Calculated maximum zone-centre phonon frequency without LO shift, volume per atom and density for crystals that contain gold

The rows hold 20 crystals that contain gold. Their maximum zone-centre phonon frequency without LO shift, volume per atom and density are calculated values, obtained with SevenNet-0 in SevenNet. The mean atomic mass was not computed. It is read off the chemical formula.

| crystal | structure | max. phonon at Γ, no LO shift (cm⁻¹) | mean atomic mass (u) | volume per atom (Å³) | density (g/cm³) |
|---|---|---|---|---|---|
| Na2YAuCl6 | Fm-3m | 301 | 54 | 30.423 | 2.97 |
| LaAuSi | I4_1md | 284 | 121 | 23.509 | 8.57 |
| YVCoAu | Amm2 | 242 | 99 | 19.131 | 8.59 |
| CoAuSb4 | P2/m | 203 | 124 | 23.788 | 8.64 |
| Ni2AuPtSi4 | Pm | 377 | 78 | 14.262 | 9.05 |
| In8Cu5Au3 | P-3m1 | 214 | 114 | 20.630 | 9.19 |
| AlAuO2 | R-3m | 659 | 64 | 11.522 | 9.22 |
| In4Ni6AuPd | Pmm2 | 244 | 93 | 16.653 | 9.26 |
| Cu3Ag3Au2Sn4 | P2/m | 178 | 115 | 19.267 | 9.93 |
| AgAu2Sn3 | R-3c | 129 | 143 | 23.855 | 9.95 |
| In2Au3SnBi3 | P3m1 | 105 | 174 | 27.732 | 10.42 |
| In5Ag4Au3 | Cm | 161 | 133 | 21.052 | 10.49 |
| CuAu5Sn6 | P-3m1 | 157 | 147 | 23.058 | 10.57 |
| NdAuPb | P-3m1 | 122 | 183 | 28.391 | 10.69 |
| CoAu5Sn6 | P-3m1 | 195 | 146 | 22.557 | 10.77 |
| In2Co2NiAu | P3m1 | 187 | 101 | 15.181 | 11.00 |
| InNi2AuBi | P3m1 | 169 | 128 | 18.865 | 11.23 |
| AlAuPd6 | P4/mmm | 189 | 108 | 15.644 | 11.44 |
| FeCoAuPd | Pmmm | 168 | 105 | 14.240 | 12.19 |
| Au2Pb | cubic Laves | 148 | 200 | 22.276 | 14.94 |

The maximum zone-centre phonon frequency without LO shift of AlAuO2 is the highest here, at 659 cm⁻¹. That of In2Au3SnBi3 is the lowest, at 105 cm⁻¹. Crystals with a higher mean atomic mass tend to have a lower maximum zone-centre phonon frequency without LO shift. LaAuSi and In2Co2NiAu go against this. LaAuSi has the higher mean atomic mass (121 u against 101 u) but the higher maximum zone-centre phonon frequency without LO shift (284 cm⁻¹ against 187 cm⁻¹).